Collected here are 13 crystals of two elements together with their minimum direct gap, mean nearest-neighbour distance and formation energy, as calculated in CP2K with LDA.

| crystal | structure | minimum direct gap (eV) | mean nearest-neighbour distance (Å) | formation energy (eV/atom) |
|---|---|---|---|---|
| Al2O3 | R3m | 4.401 | 1.8482 | -3.28 |
| Sc2O3 | R3m | 3.540 | 2.0203 | -3.80 |
| MgO | zinc blende | 3.333 | 1.9720 | -2.69 |
| HgF | I4/mmm | 2.389 | 2.1573 | -1.28 |
| TiO2 | I4_1/amd | 2.385 | 1.9124 | -3.40 |
| MgTe | NiAs type | 1.842 | 2.9585 | -0.81 |
| GaN | NiAs type | 1.789 | 2.1198 | -0.21 |
| Sc2Se3 | P-3m1 | 1.724 | 2.6105 | -1.73 |
| SnO2 | Pbcn | 1.442 | 2.0111 | -1.86 |
| Ca2Sn | antifluorite | 0.627 | 3.2053 | -0.66 |
| Si5Ge | Cmc2_1 | 0.475 | 2.3319 | 0.12 |
| Ca2Ge | antifluorite | 0.472 | 3.0652 | -0.63 |
| Na3Sb | P6_3/mmc | 0.468 | 3.0643 | -0.45 |

The formation energy ranges from -3.80 eV/atom for Sc2O3 up to 0.12 eV/atom for Si5Ge. On the whole, the minimum direct gap is smaller where the formation energy is higher, although the rule is not strict.

MgTe and SnO2 provide a counterexample. The formation energy of MgTe is higher (-0.81 eV/atom against -1.86 eV/atom), but the minimum direct gap of MgTe is larger (1.842 eV against 1.442 eV). GaN and Ca2Sn also go against the tendency. With -0.21 eV/atom for GaN and -0.66 eV/atom for Ca2Sn, GaN has the higher formation energy, and yet its minimum direct gap of 1.789 eV is larger than that of Ca2Sn at 0.627 eV. A mean formation energy of -3.01 eV/atom belongs to the 5 crystals that contain oxygen, and one of -0.71 eV/atom to all the others.